**Films that contain potassium and their computed surface energy and mean nearest-neighbour distance**

For 14 films that contain potassium, we calculated surface energy and mean nearest-neighbour distance with MACE-MPA-0 as implemented in MACE 0.3.16, and the results are collected below.

| crystal | crystal structure | film | surface energy (J/m²) | mean nearest-neighbour distance (Å) |
|---|---|---|---|---|
| K4I2O(100) | I4/mmm | 8.0 Å | 0.198 | 2.8708 |
| KCrS2(11-20) | R-3m | 7.2 Å | 0.472 | 2.5224 |
| KEuAl2Au2(010) | Cm | 4.9 Å | 0.387 | 2.7949 |
| KNi2Sb2P2(100) | Immm | 6.3 Å | 0.523 | 2.4077 |
| KNbS2(11-20) | P6_3/mmc | 6.8 Å | 0.724 | 2.5873 |
| K4ZnAsP(11-20) | R3m | 11.3 Å | 0.272 | 2.8099 |
| KMgAs(11-20) | P6_3mc | 8.9 Å | 0.293 | 2.8590 |
| Rb2KCrF6(110) | Fm-3m | 9.5 Å | 0.420 | 2.2094 |
| KLaC2O6(010) | C2/m | 10.1 Å | 0.781 | 1.5473 |
| KHg2(110) | Imma | 4.5 Å | 0.220 | 3.3436 |
| KNiS2(001) | C2/c | 5.1 Å | 0.304 | 2.3811 |
| KSbO3(11-20) | R-3 | 5.5 Å | 0.550 | 2.0847 |
| K4ZnP2(11-20) | R-3m | 8.5 Å | 0.306 | 2.7753 |
| KNaTe(001) | Pnma | 13.9 Å | 0.291 | 3.2051 |

The surface energy and the mean nearest-neighbour distance tend to move in opposite directions: where the surface energy is higher, the mean nearest-neighbour distance is mostly smaller. The tendency does not hold for KNbS2(11-20) and Rb2KCrF6(110). The surface energy is 0.724 J/m² for KNbS2(11-20) and 0.420 J/m² for Rb2KCrF6(110), while the mean nearest-neighbour distance is 2.5873 Å and 2.2094 Å respectively, so the mean nearest-neighbour distance of KNbS2(11-20) is larger. Looking at the mean nearest-neighbour distance, KHg2(110) sits at the top with 3.3436 Å, while KLaC2O6(010) is at the bottom with 1.5473 Å.